We calculated the band gaps of 11 crystals of two elements with B3PW91. The calculations used PySCF 2.15.1. The table gives the results. All geometries had been optimized with PBE before this work. Mean atomic masses are taken from the formula alone.

| crystal | mean atomic mass (u) | band gap (eV) |
|---|---|---|
| SrC2 (I4/mmm) | 37.2 | 3.29 |
| ZnTe (zinc blende) | 96.5 | 2.29 |
| AgCl (rock salt) | 71.7 | 2.24 |
| CsI (CsCl type) | 129.9 | 5.02 |
| ZrO2 (P4_2/nmc) | 41.1 | 5.89 |
| TlI (CsCl type) | 165.6 | 2.79 |
| SiGe7 (P-43m) | 67.1 | 1.03 |
| TlBr (CsCl type) | 142.1 | 3.07 |
| TlCl (CsCl type) | 119.9 | 3.29 |
| CsBr (CsCl type) | 106.4 | 5.87 |
| AlP (zinc blende) | 29.0 | 2.86 |

The band gap is largest for ZrO2, at 5.89 eV, and smallest for SiGe7, at 1.03 eV. Here, knowing the mean atomic mass says little about the band gap. In the series TlCl 3.29 eV, TlBr 3.07 eV, TlI 2.79 eV, one element moves down its group. The band gap falls at each step.